The table lists band gap, ionisation energy and electron affinity for 6 films with (110) faces, all calculated at the PBEsol level with Quantum ESPRESSO.

```
crystal       crystal structure              film  band gap (eV)  ionisation energy (eV)  electron affinity (eV)
K2PtCl6(110)              Fm-3m            10.3 Å          1.766                    6.88                   5.113
GeS2(110)                 I-42d             7.9 Å          1.927                    6.61                   4.680
CsCl(110)             rock salt            14.6 Å          4.341                    5.53                   1.192
BP(110)             zinc blende            20.8 Å          0.256                    5.47                   5.212
SrCaPCl(110)             P4/mmm             9.1 Å          0.679                    3.39                   2.709
C(110)                  diamond  20.1 Å, H-capped          1.974                    2.96                   0.990
```

Broadly, where the electron affinity is larger, the band gap is smaller. Not every pair fits. K2PtCl6(110) has 5.113 eV for the electron affinity and SrCaPCl(110) has 2.709 eV, but the band gap of K2PtCl6(110) (1.766 eV) is larger than that of SrCaPCl(110) (0.679 eV).